Crystals that contain sulfur: minimum direct gaps

Using VASP 6.6.1 and HSE06, I worked out the minimum direct gaps of 8 crystals that contain sulfur. The results are gathered in the table. I used crystal structures that had already been relaxed with PBE. The mean atomic mass in the table follows from the formula alone, not from any calculation.

| crystal | minimum direct gap (eV) | mean atomic mass (u) |
|---|---|---|
| SnPb6S7 (R-3m) | 0.794 | 113.3 |
| CdHgS2 (P3m1) | 1.114 | 94.3 |
| Ag2SnAs2S6 (P-3) | 1.263 | 61.5 |
| NaBiS2 (R-3m) | 2.266 | 74.0 |
| CdS (rock salt) | 2.639 | 72.2 |
| LiPS3 (C2/m) | 3.190 | 26.8 |
| ZnS (zinc blende) | 3.244 | 48.7 |
| Cs2Al2SO3 (R-3m) | 4.819 | 50.0 |

I see a general tendency for the mean atomic mass to be lower when the minimum direct gap is larger. It is a tendency, not a law. The rule does not hold for Cs2Al2SO3 compared with LiPS3. Its minimum direct gap is larger (4.819 eV versus 3.190 eV), but its mean atomic mass is higher (50.0 u versus 26.8 u). Cs2Al2SO3 has the largest minimum direct gap here (4.819 eV), while SnPb6S7 sits at the other end with 0.794 eV.